# Computed defect formation energy, outward shift of the neighbours, maximum shift of a host atom and maximum gap near the Fermi level for point defects in crystals that contain oxygen

For 8 point defects in crystals that contain oxygen, the defect formation energy, outward shift of the neighbours, maximum shift of a host atom and maximum gap near the Fermi level were calculated with LDA in Quantum ESPRESSO 7.5 and are given below.

```json
[
  {"crystal": "NaLiNb2O6", "crystal structure": "R3", "defect": "Na-on-Li antisite, cell of 40 atoms", "defect formation energy (eV)": 0.35, "mean outward shift of neighbours (Å)": 0.1, "max. shift of a host atom (Å)": 0.10, "max. gap near the Fermi level (eV)": 4.0},
  {"crystal": "ZrHfSi2O8", "crystal structure": "I-4m2", "defect": "Hf-on-Si antisite (site 2 of 2), cell of 36 atoms", "defect formation energy (eV)": 1.53, "mean outward shift of neighbours (Å)": 0.2, "max. shift of a host atom (Å)": 0.58, "max. gap near the Fermi level (eV)": 4.7},
  {"crystal": "Zn3CdO4", "crystal structure": "P3m1", "defect": "O vacancy (site 3 of 4), cell of 31 atoms", "defect formation energy (eV)": 2.13, "mean outward shift of neighbours (Å)": -0.2, "max. shift of a host atom (Å)": 0.30, "max. gap near the Fermi level (eV)": 1.0},
  {"crystal": "Si3GeO8", "crystal structure": "C2", "defect": "Ge-on-Si antisite (site 1 of 2), cell of 24 atoms", "defect formation energy (eV)": 3.82, "mean outward shift of neighbours (Å)": 0.1, "max. shift of a host atom (Å)": 0.15, "max. gap near the Fermi level (eV)": 4.5},
  {"crystal": "LiGaO2", "crystal structure": "R-3m", "defect": "Li-on-Ga antisite, cell of 28 atoms", "defect formation energy (eV)": 4.08, "mean outward shift of neighbours (Å)": 0.1, "max. shift of a host atom (Å)": 0.08, "max. gap near the Fermi level (eV)": 4.4},
  {"crystal": "KLaTi2O6", "crystal structure": "P4/mmm", "defect": "K vacancy, cell of 39 atoms", "defect formation energy (eV)": 4.63, "mean outward shift of neighbours (Å)": 0.0, "max. shift of a host atom (Å)": 0.04, "max. gap near the Fermi level (eV)": 1.9},
  {"crystal": "ZrO2", "crystal structure": "P4_2/nmc", "defect": "O vacancy, cell of 23 atoms", "defect formation energy (eV)": 6.47, "mean outward shift of neighbours (Å)": 0.0, "max. shift of a host atom (Å)": 0.08, "max. gap near the Fermi level (eV)": 2.9},
  {"crystal": "BaTiO3", "crystal structure": "cubic perovskite", "defect": "Ba vacancy, cell of 39 atoms", "defect formation energy (eV)": 9.51, "mean outward shift of neighbours (Å)": 0.0, "max. shift of a host atom (Å)": 0.06, "max. gap near the Fermi level (eV)": 1.9}
]
```

The Hf-on-Si antisite in ZrHfSi2O8 marks the upper end of the maximum gap near the Fermi level range with 4.7 eV, and the O vacancy in Zn3CdO4 the lower end with 1.0 eV. The maximum gap near the Fermi level follows the outward shift of the neighbours in most cases: a larger outward shift of the neighbours, a larger maximum gap near the Fermi level. Charge state: neutral. Reservoir for exchanged atoms: the pure elements.